Crystals that contain oxygen, maximum zone-centre phonon frequency without LO shift, minimum optical phonon frequency and volume per atom

Below are maximum zone-centre phonon frequency without LO shift, minimum optical phonon frequency and volume per atom of 12 crystals that contain oxygen, calculated with SevenNet-l3i5 using SevenNet.

| crystal | structure | max. phonon at Γ, no LO shift (cm⁻¹) | min. optical phonon at Γ (cm⁻¹) | volume per atom (Å³) |
|---|---|---|---|---|
| ZrTiNi2O6 | R3 | 638 | 158 | 11.05 |
| Ir3WO8 | Immm | 694 | 107 | 11.30 |
| Li6AsPO8 | P23 | 968 | 86 | 10.35 |
| Ce2SnO6 | P-3m1 | 493 | 79 | 12.92 |
| LaTiBiO6 | P312 | 611 | 77 | 14.74 |
| CaLi2Mn3O8 | R-3m | 606 | 70 | 11.98 |
| Na2TaNbO6 | C2 | 717 | 54 | 14.08 |
| KCeRu2O6 | P4/mmm | 759 | −38 | 12.40 |
| Sr2ZrSnO6 | Pmna | 790 | −73 | 14.10 |
| Sr2HfPbO6 | I4/m | 729 | −104 | 14.57 |
| ScTaSn2O6 | P4/mmm | 740 | −188 | 13.58 |
| SrLa2TiO6 | R32 | 709 | −239 | 17.62 |

SrLa2TiO6 tops the table in volume per atom with 17.62 Å³, while Li6AsPO8 sits at the bottom with 10.35 Å³. The minimum optical phonon frequency and the volume per atom tend to move in opposite directions: higher minimum optical phonon frequency, smaller volume per atom.

LaTiBiO6 breaks the pattern relative to ScTaSn2O6, with a higher minimum optical phonon frequency (77 cm⁻¹ vs −188 cm⁻¹) but a larger volume per atom (14.74 Å³ vs 13.58 Å³). Averaged over the 3 crystals that contain strontium, the volume per atom is 15.43 Å³, against 12.49 Å³ for the rest. The table reports imaginary frequencies as negative numbers. Seeing one means the structure is not stable in this form.